## Results: band gaps for crystals that contain chlorine

This table holds the band gaps of 13 crystals that contain chlorine, calculated with optB88-vdW in CP2K. I did not relax the structures with the method used for these numbers. They were relaxed with PBE+D3(BJ) first. The mean atomic mass in the table is not a calculated result. It follows from the formula.

| crystal | mean atomic mass (u) | band gap (eV) |
|---|---|---|
| HfCl4 (P2/c) | 64.1 | 3.968 |
| ZrCl4 (P2/c) | 46.6 | 3.576 |
| HfCl2F2 (Cmmm) | 57.5 | 3.227 |
| SnCl4 (P2/c) | 52.1 | 2.202 |
| Ag2PH2Cl (Pm) | 47.4 | 0.815 |
| Zr2Cd2P3Cl3 (C2/m) | 60.7 | 0.798 |
| Ti2Cd2P3Cl3 (C2/m) | 52.0 | 0.311 |
| Cd2Ge2P3Cl3 (C2/m) | 56.9 | 0.000 |
| NbMoN2Cl2 (P-6m2) | 48.0 | 0.000 |
| Ti2AlPd3Cl2 (I-4m2) | 64.1 | 0.000 |
| NbPCl (P-6m2) | 53.1 | 0.000 |
| Hf2AlPd3Cl2 (I-4m2) | 96.8 | 0.000 |
| Li2PH2Cl (Pm) | 13.7 | 0.000 |

Set side by side, the mean atomic masses and band gaps of these crystals show no clear pattern. The mean atomic mass is almost equal for ZrCl4 and Ag2PH2Cl, 46.6 u against 47.4 u, yet the band gap differs clearly, 3.576 eV against 0.815 eV.